# Calculated minimum direct gap, density and lattice parameter a for crystals of space group I-4m2

For 14 crystals of space group I-4m2, the minimum direct gap, density and lattice parameter a were calculated with PBE+D4 using CP2K 2026.2, and the results are collected in the table below. Unlike the other columns, the mean atomic mass is taken from the formula rather than from the calculations.

```
crystal	mean atomic mass (u)	minimum direct gap (eV)	density (g/cm³)	a (Å)
Zn4CdTe5	101.2	1.1	5.63	4.377
Zn2HgSe2S	86.9	0.4	6.06	4.042
Al3Ga2Sb5	82.9	0.7	4.75	4.351
In3AsP2	80.2	0.2	4.98	4.233
Zn2CdSe3	80.0	0.9	5.39	4.099
AlGa2Sb2P	73.5	0.6	4.71	4.182
AlGa2SbAs2	73.0	0.3	4.88	4.133
MgZn2Se3	65.3	1.6	4.50	4.080
Al3Ga2As5	59.5	1.2	4.33	4.015
MgZn2Se2S	57.5	1.8	4.17	4.008
MgZn2S3	41.9	2.4	3.38	3.873
Al3Ga2P5	37.5	1.6	3.09	3.854
Al3AsP2	36.3	1.9	2.86	3.909
MgZn2O3	33.8	1.4	4.62	3.274
```

Taken as a whole, the table suggests that a smaller minimum direct gap usually accompanies a higher density. Zn4CdTe5 and AlGa2Sb2P illustrate an exception: the density of Zn4CdTe5 (5.63 g/cm³) is higher than that of AlGa2Sb2P (4.71 g/cm³), but the minimum direct gap of Zn4CdTe5 (1.1 eV) is larger than that of AlGa2Sb2P (0.6 eV). Zn2HgSe2S and In3AsP2 also run against the tendency, in that the higher density belongs to Zn2HgSe2S (6.06 g/cm³, against 4.98 g/cm³ for In3AsP2), while the minimum direct gap of Zn2HgSe2S, 0.4 eV, is larger than the 0.2 eV found for In3AsP2. Of the crystals listed, MgZn2S3 has the largest minimum direct gap, at 2.4 eV, and In3AsP2 the smallest minimum direct gap, at 0.2 eV. These results do not establish that all the crystals listed can be made, and some of them exist only on paper.